**Effective electron mass and band gap of crystals of four elements**

The table below lists the effective electron mass and band gap of 9 crystals of four elements, calculated with SCAN in GPAW. These calculations start from structures relaxed with r2SCAN. The mean atomic mass follows from the formula alone and is not computed.

| crystal | electron mass (mₑ) | band gap (eV) | mean atomic mass (u) |
|---|---|---|---|
| K2NaRhF6 (Fm-3m) | 2.0 | 2.711 | 31.8 |
| KNaNb2O6 (R3) | 0.8 | 2.901 | 34.4 |
| Y2ScAlO6 (P4/mmm) | 0.5 | 2.908 | 34.6 |
| AlGa2InO6 (R3) | 0.3 | 3.283 | 37.7 |
| Rb2NaRhF6 (Fm-3m) | 2.0 | 2.657 | 41.1 |
| BaZr2SnO6 (I-42m) | 0.5 | 3.018 | 53.4 |
| Cs2AlGaS4 (C2) | 0.4 | 3.737 | 61.3 |
| NaTl2RhF6 (Fm-3m) | 0.9 | 2.410 | 64.9 |
| ZrZnCu2Se4 (I-42m) | 0.6 | 1.007 | 74.9 |

The 3 crystals that contain fluorine have a mean effective electron mass of 1.6 mₑ. The others have a mean of 0.5 mₑ. The band gap and the effective electron mass tend to run in opposite directions: where the band gap is larger, the effective electron mass is usually smaller. An exception: K2NaRhF6 has a larger band gap than ZrZnCu2Se4 (2.711 eV and 1.007 eV), but the effective electron mass of K2NaRhF6, 2.0 mₑ, is larger than that of ZrZnCu2Se4, 0.6 mₑ.